### Films with (100) faces: calculated electron affinity and minimum direct gap

This table collects calculated electron affinity and minimum direct gap for 7 films with (100) faces, obtained with PBEsol in VASP.

| crystal | crystal structure | film | electron affinity (eV) | minimum direct gap (eV) |
|---|---|---|---|---|
| ZrTiO4(100) | I-4m2 | 7.8 Å | 3.8 | 3.2 |
| LiGaS2(100) | Pmn2_1 | 9.5 Å | 3.7 | 2.5 |
| Ga4InAs5(100) | I-4 | 9.1 Å | 4.1 | 0.9 |
| CaLaAlO4(100) | I4mm | 3.7 Å | 1.5 | 3.4 |
| MgH2(100) | rutile | 15.6 Å | 3.0 | 3.4 |
| SiGe(100) | C2/c | 9.6 Å, H-capped | 3.6 | 1.0 |
| Mg4ZnO5(100) | C2/m | 12.9 Å | 4.1 | 0.2 |

Crystals with a larger electron affinity mostly have a smaller minimum direct gap, though not without exception. Against this tendency, ZrTiO4(100) combines a larger electron affinity than SiGe(100) (3.8 eV against 3.6 eV) with a minimum direct gap that is larger (3.2 eV against 1.0 eV).